Crystals that contain antimony: density and formation energy

Listed are 16 crystals that contain antimony together with their density and formation energy. The numbers come from calculations with PBE, run in Quantum ESPRESSO 7.5. The mean atomic mass is not a calculated result. It follows directly from the chemical formula.

\begin{tabular}{lrrrr}
\hline
crystal & structure & density (g/cm³) & formation energy (eV/atom) & mean atomic mass (u) \\
\hline
Li3Ti2SbO6 & C2/m & 4.294 & -2.07 & 27.86 \\
TaSbO5 & P2/m & 6.447 & -1.95 & 54.67 \\
NaLaSbI & P4/mmm & 4.857 & -1.18 & 102.64 \\
SrTiNi2Sb2 & R3m & 6.335 & -0.59 & 82.73 \\
PtSb2 & Pa-3 & 10.362 & -0.46 & 146.20 \\
Al4SbAs2P & Cm & 3.500 & -0.41 & 51.31 \\
Ca2SnPb3Sb2 & P-4m2 & 7.569 & -0.37 & 133.00 \\
Ga3SbAs2 & P3m1 & 5.164 & -0.26 & 80.13 \\
Ga4Sb2AsP & P-4m2 & 5.034 & -0.22 & 78.54 \\
Ga3InSb3As & R3m & 5.317 & -0.16 & 95.52 \\
Ga6InSb7 & R3m & 5.329 & -0.15 & 98.96 \\
Ga3Sb2P5 & R3m & 4.509 & -0.14 & 60.76 \\
Ga2InSb3 & P6\_3mc & 5.353 & -0.12 & 103.26 \\
CoCuSb4 & Fdd2 & 7.630 & -0.03 & 101.59 \\
AlIn5Sb6 & Immm & 6.683 & 0.08 & 110.97 \\
AgSb3 & Cu3Au type & 7.661 & 0.29 & 118.29 \\
\hline
\end{tabular}

Of all entries, PtSb2 has the highest density (10.362 g/cm³) and Al4SbAs2P has the lowest density (3.500 g/cm³). Looking down the table, you will see that a higher density mostly comes with a higher mean atomic mass, although not in every case. There are exceptions, NaLaSbI among them. Its mean atomic mass (102.64 u) is higher than that of TaSbO5 (54.67 u), while its density (4.857 g/cm³) is lower than that of TaSbO5 (6.447 g/cm³). Why is NaLaSbI less dense than TaSbO5 despite its heavier atoms? Its atoms occupy more space, 35.09 Å³ compared with 14.08 Å³, and density is just mean atomic mass over volume per atom. Not every crystal here has been made, and these calculations cannot tell which ones can be. Some exist only on paper.